## Calculated density of states near the Fermi level and work function of films with (110) faces

We have now completed r2SCAN calculations in GPAW for 9 films with (110) faces, and the table below gives the resulting density of states near the Fermi level and work function for each of them. The structures used here were relaxed beforehand with LDA.

| crystal | crystal structure | film | DOS within 0.2 eV of the Fermi level (states/eV per atom) | work function (eV) |
|---|---|---|---|---|
| Al5Co2(110) | C2/m | 10.4 Å | 0.54 | 4.39 |
| TiAu4(110) | I4/m | 13.6 Å | 0.47 | 5.01 |
| TaC(110) | zinc blende | 8.4 Å | 0.26 | 4.13 |
| TiNbGa2(110) | Pmmm | 11.4 Å | 0.80 | 4.60 |
| Hf7Ta2C9(110) | – | 14 Å, Ta at the surface | 0.29 | 4.36 |
| AlCo(110) | CsCl type | 9.9 Å | 0.50 | 4.92 |
| InIrBi(110) | half-Heusler | 6.8 Å | 0.64 | 4.38 |
| TiRu(110) | CsCl type | 12.8 Å | 0.55 | 4.52 |
| WMo4(110) | I4/m | 4.9 Å | 0.94 | 3.87 |

We see no clear relation between the work function and the density of states near the Fermi level in this table. Although the work function of Hf7Ta2C9(110) (4.36 eV) is very close to that of InIrBi(110) (4.38 eV), the two differ clearly in density of states near the Fermi level, with 0.29 states/eV per atom against 0.64 states/eV per atom.